Band gaps of crystals of two elements

For 18 crystals of two elements, the band gaps were calculated with LDA, using GPAW 26.7.0. The results are given in the following table. Structural relaxation had been carried out separately, with r2SCAN+rVV10, prior to these calculations. The mean atomic mass given in the table was not a result of the calculations but followed directly from the chemical formula.

```
crystal  structure  band gap (eV)  mean atomic mass (u)
MoCl6        Im-3m           1.20                    44
MoS2          R-3m           0.00                    53
Se2C     CdI2 type           0.00                    57
Se2C        Pna2_1           2.23                    57
SnS2        P6_3mc           1.08                    61
SnS2          R-3m           1.32                    61
Si2Te         Cmcm           0.00                    61
NiBr2         R-3m           0.23                    73
InCl          Cmcm           0.95                    75
GeTe          Ibam           0.00                   100
GeTe     rock salt           0.31                   100
GeTe          Pnma           0.45                   100
VTe2      P6_3/mmc           0.00                   102
MnTe2       P6_3mc           0.00                   103
WSe2      P6_3/mmc           0.96                   114
ZrI2        Pmn2_1           0.19                   115
PbS           Cmcm           0.93                   120
PbTe          Cmcm           0.54                   167
```

The mean atomic mass did not follow the band gap in any recognizable way among these crystals. For the rest of the table the mean band gap was 0.83 eV, whereas for the 7 crystals that contain tellurium it was 0.19 eV.